# Density, formation energy and volume per atom in crystals of two elements

The table below lists 14 crystals of two elements. For each crystal it gives the density, formation energy and volume per atom. All values were calculated with PET-OMat-S in UPET.

<table>
<tr><th>crystal</th><th>structure</th><th>density (g/cm³)</th><th>formation energy (eV/atom)</th><th>volume per atom (Å³)</th></tr>
<tr><td>Co2Si</td><td>Pnma</td><td>7.6</td><td>-0.46</td><td>10.652</td></tr>
<tr><td>Ni3Si2</td><td>P-6m2</td><td>6.4</td><td>-0.44</td><td>12.042</td></tr>
<tr><td>Ni2Si</td><td>antifluorite</td><td>6.5</td><td>-0.40</td><td>12.454</td></tr>
<tr><td>Ti2Co</td><td>CdI2 type</td><td>5.8</td><td>-0.03</td><td>14.704</td></tr>
<tr><td>YN</td><td>rock salt</td><td>5.8</td><td>-1.79</td><td>14.742</td></tr>
<tr><td>TaRh3</td><td>Cu3Au type</td><td>13.8</td><td>-0.61</td><td>14.746</td></tr>
<tr><td>W5Mo3</td><td>R32</td><td>15.4</td><td>0.10</td><td>16.276</td></tr>
<tr><td>TiAl2</td><td>P-3m1</td><td>3.4</td><td>-0.16</td><td>16.606</td></tr>
<tr><td>NbW2</td><td>I4/mmm</td><td>15.2</td><td>-0.05</td><td>16.808</td></tr>
<tr><td>Ta8Cr</td><td>I4/mmm</td><td>15.7</td><td>0.02</td><td>17.579</td></tr>
<tr><td>AgAu</td><td>P3m1</td><td>14.2</td><td>-0.03</td><td>17.858</td></tr>
<tr><td>Si5Ge7</td><td>R3</td><td>4.0</td><td>0.02</td><td>22.244</td></tr>
<tr><td>AuHg2</td><td>P4/mmm</td><td>12.8</td><td>0.08</td><td>25.812</td></tr>
<tr><td>Sn3Sb2</td><td>Pn-3m</td><td>5.5</td><td>0.19</td><td>36.270</td></tr>
</table>

Which crystal has the largest volume per atom? The answer is Sn3Sb2, with 36.270 Å³. The smallest volume per atom is found for Co2Si, with 10.652 Å³. The volume per atom and the formation energy tend to move together. Where the volume per atom is larger, the formation energy is usually higher too. A few crystals may not follow this. Not every crystal follows this trend. Compare AgAu with W5Mo3. AgAu has the larger volume per atom of the two, 17.858 Å³ against 16.276 Å³. Yet its formation energy is lower, -0.03 eV/atom against 0.10 eV/atom. The volume per atom hardly differs between Ti2Co (14.704 Å³) and YN (14.742 Å³). The formation energy differs clearly: -0.03 eV/atom for Ti2Co, -1.79 eV/atom for YN.